# Computed formation energy, density and lattice parameter a for a set of crystals of space group Pmm2 that contain germanium

We compute the formation energy, density and lattice parameter a of 8 crystals of space group Pmm2 that contain germanium with PW91, using SIESTA, and collect the results in the table below. The mean atomic mass column reflects the composition only and is not a result of the calculations.

| crystal | formation energy (eV/atom) | density (g/cm³) | a (Å) | mean atomic mass (u) |
|---|---|---|---|---|
| W2SiGe | 0.121 | 12.28 | 3.202 | 117.1 |
| Ta2SiGe | −0.164 | 11.48 | 2.954 | 115.7 |
| SiGeSn2 | 0.118 | 4.79 | 4.315 | 84.5 |
| Si5Ge8Pb3 | 0.177 | 5.28 | 4.156 | 83.9 |
| Ta3Si5Ge8 | 0.469 | 5.74 | 3.934 | 79.0 |
| Si5Ge8Sn3 | 0.069 | 4.42 | 4.141 | 67.3 |
| Zr3Si5Ge8 | 0.208 | 4.24 | 3.920 | 62.2 |
| Na2Mg2GeSe | −0.442 | 2.40 | 4.593 | 41.0 |

Of all entries, Na2Mg2GeSe shows the largest lattice parameter a, at 4.593 Å, while Ta2SiGe shows the smallest lattice parameter a, at 2.954 Å. The lattice parameter a and the density run in opposite directions: where the lattice parameter a is larger, the density is usually lower. Compared with Zr3Si5Ge8, Si5Ge8Pb3 has a larger lattice parameter a (4.156 Å against 3.920 Å), yet a higher density (5.28 g/cm³ against 4.24 g/cm³), contrary to the trend.